Listed are 15 crystals of space group P-3m1 together with their volume per atom and density. The values were calculated in the unnamed code with PBE+D3(BJ). The mean atomic mass is included for reference. It is derived from the composition, not calculated.

```
crystal    volume per atom (Å³)  mean atomic mass (u)  density (g/cm³)
Tl2Te2O                    24.8                 136.0             9.12
BiTe                       33.8                 168.3             8.27
La2O3                      16.3                  65.2             6.66
Ge2Sb2Te5                  30.1                 114.1             6.30
SnO2                       13.7                  50.2             6.08
ZrHSe2                     17.1                  62.5             6.06
CdI2                       35.5                 122.1             5.71
PbAs8                      26.1                  89.6             5.70
TiHSe2                     15.1                  51.7             5.69
Al2Te2O                    19.8                  65.0             5.46
BaH2                       16.3                  46.4             4.74
Cs2O                       34.2                  93.9             4.56
Rb2O                       29.7                  62.3             3.49
MgBe2S4                    15.5                  24.4             2.61
Si                         20.6                  28.1             2.26
```

- The density ranges from 2.26 g/cm³ for Si to 9.12 g/cm³ for Tl2Te2O.
- A tendency can be seen for the density to be higher in those crystals whose mean atomic mass is higher.
- Cs2O and SnO2 illustrate that the relation is not strict: Cs2O has the higher mean atomic mass of the two (93.9 u against 50.2 u), yet the lower density (4.56 g/cm³ against 6.08 g/cm³).
- Although its atoms are heavier, Cs2O is the less dense of the two, because they take up more room: a volume per atom of 34.2 Å³ against 13.7 Å³ for SnO2.